The following table reports calculated volume per atom and density for 17 crystals of four elements, obtained with SevenNet-0 in SevenNet. The mean atomic mass is included for reference and is fixed by the formula, independent of the calculations.

| crystal | structure | mean atomic mass (u) | volume per atom (Å³) | density (g/cm³) |
|---|---|---|---|---|
| ZnAg2SnTe4 | I-42m | 113.78 | 33.1 | 5.70 |
| Sc2GeTe2Se2 | Pmm2 | 82.24 | 26.8 | 5.09 |
| AgHgAsS3 | Cc | 79.93 | 24.0 | 5.53 |
| HfNbPb2O6 | Fm-3m | 78.18 | 14.1 | 9.19 |
| LiLaZn4Ge4 | P4mm | 69.79 | 19.6 | 5.91 |
| Ba2Ga2HgO6 | R-3m | 64.61 | 17.9 | 6.01 |
| LuMnAg2O4 | C2/m | 63.71 | 14.4 | 7.33 |
| K2ReICl5 | I4mm | 63.17 | 31.7 | 3.31 |
| ZrHf2TiS8 | I-42m | 62.71 | 20.1 | 5.18 |
| GdYIn2O6 | Cm | 57.18 | 14.8 | 6.43 |
| LuAlIn2O6 | P4/mmm | 52.76 | 13.0 | 6.75 |
| SrTi2PbO6 | P4/mmm | 48.65 | 12.4 | 6.52 |
| TiTaNbAl9 | Cm | 47.05 | 16.0 | 4.89 |
| K2FeAgF6 | Fm-3m | 35.59 | 16.6 | 3.55 |
| HfTiSi2O8 | I-4m2 | 34.21 | 10.5 | 5.40 |
| ZrSiGe2O8 | Pmmm | 32.71 | 10.3 | 5.29 |
| YScTi2O6 | P3m1 | 32.56 | 11.4 | 4.75 |

For the majority of entries, a crystal whose mean atomic mass is higher than that of another also has a larger volume per atom. This trend is not without exceptions. HfNbPb2O6 has a higher mean atomic mass than ZrHf2TiS8 (78.18 u against 62.71 u), yet its volume per atom is smaller (14.1 Å³ against 20.1 Å³). The same kind of exception also holds for LiLaZn4Ge4 and K2ReICl5, where the mean atomic mass of LiLaZn4Ge4 (69.79 u) is higher than that of K2ReICl5 (63.17 u), although the volume per atom of LiLaZn4Ge4 (19.6 Å³) is smaller than the 31.7 Å³ of K2ReICl5. LuMnAg2O4 and K2ReICl5 have nearly the same mean atomic mass (63.71 u and 63.17 u) but clearly different values of the volume per atom (14.4 Å³ and 31.7 Å³). Of all entries, the volume per atom is largest for ZnAg2SnTe4, at 33.1 Å³, and smallest for ZrSiGe2O8, at 10.3 Å³.